## Computed effective electron mass, mean nearest-neighbour distance and minimum direct gap for crystals that contain indium

Here are the effective electron mass, mean nearest-neighbour distance and minimum direct gap of 6 crystals that contain indium. None of these values is taken from experiment: each comes from my own LDA calculation in the unnamed plane-wave code.

```
crystal             electron mass (mₑ)  mean nearest-neighbour distance (Å)  minimum direct gap (eV)
Ga2In3As2P3 (Imm2)               0.035                               2.4510                    0.361
AlIn3P4 (P-43m)                  0.113                               2.4255                    1.227
Ga2In2N3F3 (R3)                  0.172                               1.9590                    0.768
Sc2AlInO6 (R3)                   0.490                               1.9559                    3.731
LuTa2InO8 (P2)                   2.024                               1.9500                    3.783
InBN2 (P3m1)                     0.162                               1.7282                    0.423
```

The effective electron mass and the mean nearest-neighbour distance tend to move in opposite directions: where the effective electron mass is larger, the mean nearest-neighbour distance is mostly smaller. Not every pair follows this. For Sc2AlInO6 the effective electron mass is 0.490 mₑ and for InBN2 it is 0.162 mₑ, so Sc2AlInO6 has the larger effective electron mass, yet the mean nearest-neighbour distance of Sc2AlInO6, 1.9559 Å, is larger than that of InBN2, 1.7282 Å. Among these crystals, the mean nearest-neighbour distance of Ga2In3As2P3 is largest, at 2.4510 Å, while that of InBN2 is smallest, at 1.7282 Å.

Some of these crystals exist only on paper, and calculations like mine do not show which of them can be made.